### Screening of crystals of space group P-1 by band gaps

Using GPAW 26.7.0 with LDA, we computed the band gaps for a set of 9 crystals of space group P-1, listed in the table that follows. Structural relaxation was done in a separate step with PBE+D3(BJ), ahead of these calculations. The mean atomic mass listed for each crystal is fixed by its formula and is not an outcome of the calculations.

| crystal | mean atomic mass (u) | band gap (eV) |
|---|---|---|
| P2S3 | 32 | 1.53 |
| ReSeS | 99 | 1.06 |
| In2SeS | 85 | 0.57 |
| Sn3Se4S2 | 82 | 0.43 |
| LiAgAu2Br8 | 96 | 0.24 |
| InSbTe3 | 124 | 0.00 |
| CuC2S2N2 | 26 | 0.00 |
| PtSeS | 102 | 0.00 |
| Ti2NbSnS8 | 47 | 0.00 |

In this table, the mean atomic mass and the band gap show no clear relation to each other.